# Calculated ionisation energy and band gap of films that contain magnesium

Using PBE+rVV10L in VASP 6.6.1, the ionisation energy and band gap were calculated for 8 films that contain magnesium, and these values make up the table below. The crystal structures used here had already been relaxed with PBEsol before these calculations were carried out.

```
crystal             crystal structure                    film  ionisation energy (eV)  band gap (eV)
MgGeO3(0001)                      R-3                  13.8 Å                     5.8          3.764
MgTiBi2O6(11-20)                  R-3                  11.3 Å                     5.7          1.970
KMgBi(100)                          –   7 Å, K at the surface                     3.6          0.326
Mg2ZnO3(10-10)                  P-3m1                   5.2 Å                     5.6          1.278
SrMg4PbC2O2(11-20)                  –  8 Å, Pb at the surface                     3.9          0.528
MgZr2O5(001)                     Cmcm                   5.2 Å                     5.4          3.428
KMg3Tl2Bi3(100)                     –  7 Å, Tl at the surface                     4.4          0.237
MgSnN2(11-20)                     R3m                   6.8 Å                     5.1          0.420
```

The band gap ranges from 0.237 eV for KMg3Tl2Bi3(100), which has the smallest band gap, up to 3.764 eV for MgGeO3(0001), which has the largest band gap. Crystals with a higher ionisation energy tend to have a larger band gap as well, although this is a general tendency and not a strict rule. One exception can be seen when comparing MgTiBi2O6(11-20) with MgZr2O5(001). Although MgTiBi2O6(11-20) has the higher ionisation energy (5.7 eV against 5.4 eV), its band gap of 1.970 eV is smaller than that of MgZr2O5(001), which is 3.428 eV. If the table is split into the 5 crystals that contain oxygen and the others, the mean band gap is 2.194 eV for the first group and 0.328 eV for the second.